**Computed minimum direct gaps for crystals that contain tin**

For 8 crystals that contain tin, we calculated the minimum direct gaps with MS2, using VASP. The results are collected in the table below. We used structures that had previously been relaxed with r2SCAN+rVV10. The mean atomic mass listed alongside is simply derived from each formula.

```
crystal    structure  mean atomic mass (u)  minimum direct gap (eV)
Sn4TeSe2S         Pm                 99.06                     0.82
SnSe            Pnma                 98.84                     0.89
GeSnSeS       P2_1/m                 75.59                     1.08
SnSeS             Pm                 76.58                     1.13
NbSn2BiO6         R3                 63.53                     2.34
GeSnPb2F8       P4mm                 63.14                     3.51
Sr2GeSnF8       P4mm                 43.21                     3.77
Ca2GeSnF8       P4mm                 35.29                     3.84
```

Broadly, where the minimum direct gap is larger, the mean atomic mass is lower. SnSeS and GeSnSeS run against this pattern. SnSeS has the larger minimum direct gap (1.13 eV vs. 1.08 eV), and still its mean atomic mass, 76.58 u, is higher than the 75.59 u found for GeSnSeS. Of the crystals listed, 3 contain fluorine. Their minimum direct gap averages 3.71 eV, against 1.25 eV for the remaining ones. Ca2GeSnF8 has the largest minimum direct gap in the table, at 3.84 eV, and Sn4TeSe2S has the smallest minimum direct gap, at 0.82 eV.